### Crystals that contain aluminium and their calculated minimum direct gap and effective hole mass

The following table holds calculated values. It gives the minimum direct gap and effective hole mass for 12 crystals that contain aluminium. The calculations used PBE in PySCF 2.15.1. The structures used here were not relaxed with the same method. Their relaxation had been done with PBEsol. Unlike the other columns, the mean atomic mass does not come from the calculations. It is read off the formula.

| crystal | structure | minimum direct gap (eV) | mean atomic mass (u) | hole mass (mₑ) |
|---|---|---|---|---|
| YAlO3 | P3m1 | 3.128 | 33 | 1.29 |
| Ga3AlN4 | Pm | 2.416 | 37 | 0.56 |
| LuAl2BiO6 | Fm-3m | 2.324 | 53 | 0.92 |
| ScAlInN3 | P3m1 | 2.283 | 38 | 0.68 |
| YAlInN3 | P3m1 | 1.990 | 45 | 0.67 |
| Al2SeS | Pmn2_1 | 1.903 | 41 | 0.87 |
| LuScAl2O6 | Fm-3m | 1.774 | 37 | 0.68 |
| Al3AsP2 | Imm2 | 1.623 | 36 | 0.32 |
| Y3Al2InN6 | P3m1 | 1.395 | 43 | 0.81 |
| Al3InAs2P2 | Pmm2 | 1.393 | 51 | 0.26 |
| AlInAsP | Pmm2 | 1.092 | 62 | 0.19 |
| Al2CuAgSe4 | I-4 | 1.021 | 68 | 0.38 |

- In most cases, the crystal with the larger minimum direct gap also has the larger effective hole mass.
- Ga3AlN4 and Al2SeS go against this tendency. The minimum direct gap of Ga3AlN4 is larger, at 2.416 eV against 1.903 eV. Yet its effective hole mass is smaller, at 0.56 mₑ against 0.87 mₑ.
- The mean effective hole mass is 0.26 mₑ for the 3 crystals that contain phosphorus. It is 0.76 mₑ for all other crystals.